### Computed work function and net spin moment per atom for films that contain tellurium

Listed below are the work function and net spin moment per atom of 10 films that contain tellurium, as calculated with PBE in VASP 6.6.1. The geometries used here had been obtained beforehand by relaxation with PBEsol.

```
crystal,crystal structure,film,work function (eV),net moment per atom (μB)
Fe3Te4S2(010),–,"9 Å, S at the surface",4.924,0.054
ZnCoTe2(11-20),R3m,6.2 Å,4.879,0.462
Fe3Te4Se2(010),–,"9 Å, Se at the surface",4.851,0.257
FeTe2(010),–,"9 Å, Te at the surface",4.691,0.313
MnNiTe2(10-10),P-3m1,13.9 Å,4.616,0.826
Fe3TeSe2(10-10),–,"10 Å, Te at the surface",4.551,0.933
CrTe(10-10),NiAs type,10.5 Å,4.490,1.861
Mn3P2Te(100),–,"8 Å, Te at the surface",4.407,1.145
Mn3CrTe4(10-10),P-3m1,3.6 Å,4.392,1.963
MnTe2(001),Pa-3,6.3 Å,4.326,1.038
```

Crystals with a larger work function tend to have a smaller net spin moment per atom. The tendency does not hold for CrTe(10-10) and MnTe2(001). With a work function of 4.490 eV, CrTe(10-10) exceeds MnTe2(001) (4.326 eV), but its net spin moment per atom, 1.861 μB, is larger than that of MnTe2(001), 1.038 μB.

For Mn3P2Te(100) and Mn3CrTe4(10-10), the work function is almost identical (4.407 eV against 4.392 eV), whereas the net spin moment per atom differs clearly (1.145 μB against 1.963 μB). A mean net spin moment per atom of 0.389 μB is obtained for the 4 crystals that contain iron, and one of 1.216 μB for the rest.